## Results on change in volume per atom and maximum gap near the Fermi level for point defects in crystals that contain selenium

The following table gives calculated values for 11 point defects in crystals that contain selenium. The change in volume per atom and maximum gap near the Fermi level were computed with r2SCAN+D3(BJ), and all runs were performed with GPAW.

| crystal | crystal structure | defect | change in volume (%) | max. gap near the Fermi level (eV) |
|---|---|---|---|---|
| ZrSn3Se8 | P-3m1 | 4.17% I | 3.18 | 0.438 |
| Mo2Se3S | P3m1 | I-doped, cell of 24 atoms | 1.85 | 0.525 |
| MoSeS | P-3m1 | Te-doped, cell of 36 atoms | 1.08 | 0.546 |
| Ga3InSe4 | P3m1 | Bi-doped, cell of 32 atoms | 1.09 | 0.810 |
| HfSe2 | CdI2 type | S-doped, cell of 27 atoms | −0.54 | 0.820 |
| SnSe2 | CdI2 type | Bi-doped, cell of 27 atoms | 1.01 | 0.847 |
| SnSeS | P2_1/m | 12.5% Al | −3.92 | 1.020 |
| Se | P3_121 | S-doped, cell of 27 atoms | −0.24 | 1.070 |
| ZrSnSeS3 | P3m1 | Cl-doped, cell of 24 atoms | 0.82 | 1.101 |
| SbSeI | Pnma | 25% Te | −1.38 | 1.245 |
| Ga4Se3S | Pm | Br-doped, cell of 32 atoms | 0.01 | 1.394 |

Where the change in volume per atom is larger, the maximum gap near the Fermi level is usually smaller. Br-doped Ga4Se3S and SnSeS with 12.5% Al form an exception: the larger change in volume per atom belongs to Br-doped Ga4Se3S (0.01 %, compared with −3.92 %), whereas its maximum gap near the Fermi level (1.394 eV) is larger than that of SnSeS with 12.5% Al (1.020 eV). At the upper end of the range, ZrSn3Se8 with 4.17% I reaches a change in volume per atom of 3.18 %. At the lower end stands SnSeS with 12.5% Al, with −3.92 %.